We start from a table of 9 point defects in crystals that contain nitrogen. The columns give the distance to the site's neighbours, change in volume per atom and substitution energy, which were obtained from PET-OMAD-S+D3(BJ) calculations run in UPET 0.3.1.

```
crystal	crystal structure	defect	mean distance to neighbours (Å)	change in volume (%)	substitution energy (eV)
Al2GaN3	P3m1	Cd-doped, cell of 48 atoms	2.124	1.590	3.80
Ga4AsN3	P-43m	Pb-doped, cell of 32 atoms	2.402	2.750	2.43
Sc4In3N7	C2/m	Cd-doped, cell of 28 atoms	2.355	0.371	1.34
GaAgBrN	R3m	Ge-doped, cell of 28 atoms	1.882	-0.074	0.90
ZnGaNO	Pca2_1	Ge-doped, cell of 32 atoms	1.854	0.152	0.85
YN	rock salt	Ti-doped, cell of 32 atoms	2.264	-2.383	0.81
Y3Sc2InN6	P3m1	Hf-doped, cell of 36 atoms	2.221	-1.198	-0.70
Y2AlGaN4	P2/m	Ti-doped, cell of 32 atoms	2.125	-0.127	-3.11
InAlN2	P3m1	Sc-doped, cell of 36 atoms	2.045	-0.623	-3.60
```

Now compare substitution energy with change in volume per atom. On the whole, the crystals with a higher substitution energy are also the ones whose change in volume per atom is larger. An exception appears with Ti-doped YN and Ti-doped Y2AlGaN4. Although Ti-doped YN has the higher substitution energy (0.81 eV against -3.11 eV), its change in volume per atom of -2.383 % is smaller than the -0.127 % of Ti-doped Y2AlGaN4. The highest substitution energy in the table belongs to Cd-doped Al2GaN3 (3.80 eV). The lowest belongs to Sc-doped InAlN2 (-3.60 eV). The defect energies are for neutral defects, with atoms exchanged with the pure elements.